**Formation energy and volume per atom of crystals that contain selenium**

For 13 crystals that contain selenium we computed the formation energy and volume per atom with PET-MAD-S 1.6+D3(BJ) in UPET, and the results are collected in the table. The mean atomic mass is included for reference and is simply worked out from the formula of each crystal.

| crystal | mean atomic mass (u) | formation energy (eV/atom) | volume per atom (Å³) |
|---|---|---|---|
| ZnIn2Se4 (Aem2) | 87.3 | -0.7425 | 26.765 |
| AlGa2InSe4 (P3m1) | 74.6 | -0.6986 | 25.544 |
| SiSe2 (Ibam) | 62.0 | -0.4978 | 28.078 |
| Ba3SrH6Se12N2 (P-6) | 61.7 | -0.6036 | 23.149 |
| In2CdSe4 (Aem2) | 94.0 | -0.7146 | 28.552 |
| In3TeSeS (Cm) | 97.2 | -0.6145 | 30.581 |
| Zn2CdHgSe4 (R3m) | 95.0 | -0.6464 | 25.451 |
| ZrSn3Se4S4 (P3m1) | 74.3 | -0.7928 | 24.396 |
| Bi2Sb2Se5S (C2/m) | 108.8 | -0.3771 | 27.402 |
| Sb4Te3Se3 (Pmn2_1) | 110.7 | -0.1912 | 30.566 |
| Zn2Be2SeS3 (P3m1) | 40.5 | -1.0446 | 17.436 |
| MgZn2CdSe4 (Pm) | 72.9 | -0.9699 | 24.564 |
| Bi2Sb2Te5Se (C2/m) | 137.8 | -0.2475 | 32.959 |

The mean atomic mass and the volume per atom broadly move together here. Where the mean atomic mass is higher, the volume per atom is mostly larger too. An example that breaks the trend is Zn2CdHgSe4, which has a higher mean atomic mass than SiSe2 (95.0 u and 62.0 u) but a volume per atom that is smaller (25.451 Å³ and 28.078 Å³).